The table below lists the elastic constant C11, elastic constant C12 and density of states near the Fermi level of 8 crystals that contain aluminium, all calculated with RPBE in SIESTA.

| crystal | C11 (GPa) | C12 (GPa) | DOS within 0.2 eV of the Fermi level (states/eV per atom) |
|---|---|---|---|
| AlRu (CsCl type) | 302.74 | 138 | 0.83 |
| AlCo (CsCl type) | 258.69 | 121 | 0.46 |
| TiAlRu2 (Heusler) | 315.82 | 136 | 0.92 |
| MgAlHC (P4/mmm) | 268.79 | 43 | 0.11 |
| Al2Co (CdI2 type) | 281.70 | 112 | 0.41 |
| Al4CoPt (I422) | 158.09 | 136 | 0.58 |
| Al2Re (CdI2 type) | 314.78 | 109 | 0.24 |
| ScAl (CsCl type) | 89.00 | 66 | 0.43 |

- TiAlRu2 has the highest density of states near the Fermi level in the table (0.92 states/eV per atom), and MgAlHC has the lowest density of states near the Fermi level (0.11 states/eV per atom).
- Going up in elastic constant C12, the density of states near the Fermi level mostly goes up as well: a higher elastic constant C12 tends to come with a higher density of states near the Fermi level.
- A case that breaks the pattern is AlRu. Its elastic constant C12 is higher than that of TiAlRu2 (138 GPa vs. 136 GPa), and still its density of states near the Fermi level is lower, 0.83 states/eV per atom against 0.92 states/eV per atom for TiAlRu2.